Computed density, mean nearest-neighbour distance and minimum direct gap for crystals of two elements

Calculated values, SCAN+rVV10 in VASP 6.6.1: density, mean nearest-neighbour distance and minimum direct gap for 8 crystals of two elements, one row per crystal.

```
crystal             density (g/cm³)  mean nearest-neighbour distance (Å)  minimum direct gap (eV)
SiO2 (I-42d)                   2.27                                 1.61                    6.467
BN (P-6m2)                     2.35                                 1.44                    5.025
ZnTe (zinc blende)             5.77                                 2.62                    1.655
WS2 (R3m)                      7.64                                 2.40                    1.924
GaSe (R3m)                     5.06                                 2.44                    1.202
SiF3 (Fm-3m)                   2.45                                 1.76                    4.737
HfO2 (P4_2/nmc)               10.77                                 2.04                    5.335
TiS3 (P2_1/m)                  3.24                                 2.24                    0.524
```

The density of HfO2, 10.77 g/cm³, is the highest density here, while that of SiO2, 2.27 g/cm³, is the lowest density. Crystals with a higher density mostly have a larger mean nearest-neighbour distance as well, though not in every case. Compare HfO2 and GaSe. The density of HfO2 is higher (10.77 g/cm³ against 5.06 g/cm³), and still its mean nearest-neighbour distance is smaller (2.04 Å against 2.44 Å).